# Longitudinal speed of sound and shear modulus across crystals that contain antimony

Each row is one of 11 crystals that contain antimony, with its calculated longitudinal speed of sound and shear modulus. The method was SevenNet-l3i5, and the program was SevenNet 0.13.0.

```json
[
  {"crystal": "B6Sb3As2P", "structure": "P31m", "longitudinal speed of sound (km/s)": 6.300, "shear modulus (GPa)": 68.35},
  {"crystal": "AlSb3As4", "structure": "Pmm2", "longitudinal speed of sound (km/s)": 3.213, "shear modulus (GPa)": 18.50},
  {"crystal": "Y4SbAsS3", "structure": "P-6m2", "longitudinal speed of sound (km/s)": 4.351, "shear modulus (GPa)": 18.41},
  {"crystal": "AlGa2In2Sb5", "structure": "Imm2", "longitudinal speed of sound (km/s)": 3.262, "shear modulus (GPa)": 15.64},
  {"crystal": "CuPtSb", "structure": "half-Heusler", "longitudinal speed of sound (km/s)": 3.450, "shear modulus (GPa)": 3.94},
  {"crystal": "PbSbAsO6", "structure": "P312", "longitudinal speed of sound (km/s)": 4.960, "shear modulus (GPa)": 44.89},
  {"crystal": "Al7SbAs2P4", "structure": "Cm", "longitudinal speed of sound (km/s)": 6.135, "shear modulus (GPa)": 33.83},
  {"crystal": "Ga4Sb2AsP", "structure": "Pm", "longitudinal speed of sound (km/s)": 4.112, "shear modulus (GPa)": 26.13},
  {"crystal": "Cu8Sb3As", "structure": "P4mm", "longitudinal speed of sound (km/s)": 3.683, "shear modulus (GPa)": 16.41},
  {"crystal": "GaInSb2", "structure": "C222", "longitudinal speed of sound (km/s)": 3.191, "shear modulus (GPa)": 16.22},
  {"crystal": "InSbF6", "structure": "R-3", "longitudinal speed of sound (km/s)": 2.280, "shear modulus (GPa)": 5.71}
]
```

Sort the rows by longitudinal speed of sound, and the shear modulus mostly rises along with it. Exceptions exist. Take CuPtSb: its longitudinal speed of sound, 3.450 km/s, is higher than that of GaInSb2, 3.191 km/s. Yet its shear modulus, 3.94 GPa, is lower than that of GaInSb2, 16.22 GPa.

Whether each of these crystals can be made is not shown by such calculations. Some are purely hypothetical.